## Calculated density of states near the Fermi level, Grüneisen parameter and heat capacity at 300 K for crystals that contain antimony

Here are 10 crystals that contain antimony with their density of states near the Fermi level, Grüneisen parameter and heat capacity at 300 K. These values come from PBEsol calculations run in VASP.

```
crystal       structure  DOS within 0.2 eV of the Fermi level (states/eV per atom)  Grüneisen parameter at 300 K  isobaric heat capacity at 300 K (J/(K·mol of atoms))
Ga4Sb3P           P-43m                                                       0.02                          0.70                                                    24
Ga4Sb3As          P-43m                                                       0.02                          0.71                                                    24
SrCd2Sb2          P-3m1                                                       0.02                          1.32                                                    25
Al2BSb3            P3m1                                                       0.04                          0.64                                                    22
Li2CuSb        P6_3/mmc                                                       0.08                          1.01                                                    23
MgCuSb     half-Heusler                                                       0.15                          1.75                                                    24
Al2InSbP2          P3m1                                                       0.16                          0.22                                                    22
GaInSb2            C222                                                       0.38                          2.20                                                    26
In2SbAs           P-4m2                                                       0.41                          0.60                                                    24
SnSb          rock salt                                                       0.44                          2.02                                                    26
```

In this set, GaInSb2 has the largest Grüneisen parameter, 2.20, and Al2InSbP2 the smallest, 0.22. Heat capacity at 300 K and Grüneisen parameter broadly move in the same direction in this set: a higher heat capacity at 300 K tends to come with a larger Grüneisen parameter. In2SbAs and Li2CuSb go against the trend. The heat capacity at 300 K is higher for In2SbAs (24 J/(K·mol of atoms) versus 23 J/(K·mol of atoms)), but the Grüneisen parameter of In2SbAs (0.60) is smaller than that of Li2CuSb (1.01).